For 13 crystals that contain aluminium, the Young's modulus and Debye temperature were calculated with PET-OMat-S using UPET, and the results are given in the following table. No calculation was needed for the mean atomic mass, which was derived from the formula of each crystal.

\begin{tabular}{lrrrr}
\hline
crystal & structure & Young's modulus (GPa) & mean atomic mass (u) & elastic Debye temperature (K) \\
\hline
Sc2AlIn2N5 & C2/m & 274.4 & 42 & 627.7 \\
Al3PtRhRu & P4mm & 238.8 & 80 & 429.5 \\
Ti2Al2Ni2CuRu & P4mm & 162.4 & 54 & 425.6 \\
ScAlB2N4 & Pm & 156.2 & 19 & 668.7 \\
AlGaAsP & I2\_12\_12\_1 & 107.8 & 51 & 397.4 \\
AlGa5As6 & P3m1 & 96.1 & 69 & 326.6 \\
Al4CuAg & Cmmm & 94.3 & 47 & 368.6 \\
Al4Cu5Ir & C2/m & 81.6 & 62 & 279.8 \\
Al6Sb3As2P & Cm & 81.6 & 59 & 326.3 \\
AlGa3In4As8 & I-4m2 & 75.0 & 81 & 268.7 \\
AlInBSb3 & Cc & 74.6 & 86 & 260.9 \\
Al3InCu2Au2Te8 & C2 & 49.2 & 109 & 188.8 \\
Li2AlGaTe4 & Pc & 35.0 & 78 & 191.0 \\
\hline
\end{tabular}

On the whole, where the Young's modulus was higher, the Debye temperature was higher too. One exception was Al3PtRhRu, whose Young's modulus of 238.8 GPa was higher than the 156.2 GPa of ScAlB2N4, while its Debye temperature, 429.5 K, was lower than that of ScAlB2N4, 668.7 K.